## Arsenic-doped crystals compared by change in volume per atom, substitution energy and distance to the site's neighbours

Here are 10 arsenic-doped crystals with their change in volume per atom, substitution energy and distance to the site's neighbours, all calculated with PBE in VASP.

```json
[
  {"crystal": "ZnHg4Te5", "crystal structure": "R3m", "defect": "As-doped, cell of 30 atoms", "change in volume (%)": -1.8, "substitution energy (eV)": 0.849, "mean distance to neighbours (Å)": 2.6116},
  {"crystal": "PbTe", "crystal structure": "rock salt", "defect": "As-doped, cell of 32 atoms", "change in volume (%)": -1.6, "substitution energy (eV)": 1.474, "mean distance to neighbours (Å)": 3.0896},
  {"crystal": "Si3Sn", "crystal structure": "R3", "defect": "As-doped, cell of 24 atoms", "change in volume (%)": -1.4, "substitution energy (eV)": 0.124, "mean distance to neighbours (Å)": 2.5609},
  {"crystal": "NbCu3Se4", "crystal structure": "P-43m", "defect": "As-doped, cell of 32 atoms", "change in volume (%)": 0.0, "substitution energy (eV)": 1.583, "mean distance to neighbours (Å)": 2.4514},
  {"crystal": "Si2GeC", "crystal structure": "P3m1", "defect": "As-doped, cell of 36 atoms", "change in volume (%)": 0.2, "substitution energy (eV)": 0.075, "mean distance to neighbours (Å)": 2.3461},
  {"crystal": "LaCuSeO", "crystal structure": "P4/nmm", "defect": "As-doped, cell of 32 atoms", "change in volume (%)": 0.2, "substitution energy (eV)": 1.105, "mean distance to neighbours (Å)": 2.4347},
  {"crystal": "Si3Ge2", "crystal structure": "Cm", "defect": "As-doped, cell of 30 atoms", "change in volume (%)": 0.4, "substitution energy (eV)": 0.567, "mean distance to neighbours (Å)": 2.4848},
  {"crystal": "SiGe3", "crystal structure": "P3m1", "defect": "As-doped, cell of 36 atoms", "change in volume (%)": 0.9, "substitution energy (eV)": 0.349, "mean distance to neighbours (Å)": 2.5477},
  {"crystal": "S", "crystal structure": "P3_221", "defect": "As-doped, cell of 27 atoms", "change in volume (%)": 2.8, "substitution energy (eV)": 0.470, "mean distance to neighbours (Å)": 2.2677},
  {"crystal": "C", "crystal structure": "diamond", "defect": "As-doped, cell of 54 atoms", "change in volume (%)": 4.0, "substitution energy (eV)": 10.103, "mean distance to neighbours (Å)": 1.7861}
]
```

- On the whole, the change in volume per atom falls as the distance to the site's neighbours rises: where the distance to the site's neighbours is larger, the change in volume per atom tends to be smaller.
- As-doped SiGe3 and As-doped Si2GeC go against this: As-doped SiGe3 has the larger distance to the site's neighbours (2.5477 Å against 2.3461 Å), yet its change in volume per atom is larger, 0.9 % against 0.2 %.
- The distance to the site's neighbours is largest for As-doped PbTe, at 3.0896 Å, and smallest for As-doped C, at 1.7861 Å.

The defects are neutral, and their energies refer to atoms exchanged with the pure elements.